# Bulk modulus, density and shear modulus of crystals that contain silicon

We begin with a table of 8 crystals that contain silicon and their bulk modulus, density and shear modulus. The values come from calculations with PET-OMat-S, carried out in UPET 0.3.1.

```
crystal                bulk modulus (GPa)  density (g/cm³)  shear modulus (GPa)
NiPdIrRuSi8 (P2/m)                    152              6.3                32.52
Si21GeSn2 (Cm)                         79              2.9                53.11
Nb4Zn2Al6AgSi3 (Pmm2)                 128              5.6                78.22
HfCoNiSi2 (F222)                      179              8.7                78.39
TiTaSi4 (P2/c)                        159              6.5               116.52
Ti2NbMoSi8 (C222)                     165              5.0               120.37
WMo2Si6 (C222)                        203              7.4               131.85
SiC (C2/m)                            185              3.0               147.20
```

Of all the crystals listed, SiC has the highest shear modulus, at 147.20 GPa. The lowest shear modulus belongs to NiPdIrRuSi8, at 32.52 GPa. There is a tendency in the table for the shear modulus to be higher where the bulk modulus is higher. We should not read too much into this tendency. For NiPdIrRuSi8 the bulk modulus is 152 GPa and for Si21GeSn2 it is 79 GPa, so NiPdIrRuSi8 has the higher bulk modulus. Its shear modulus, however, is lower, at 32.52 GPa against 53.11 GPa.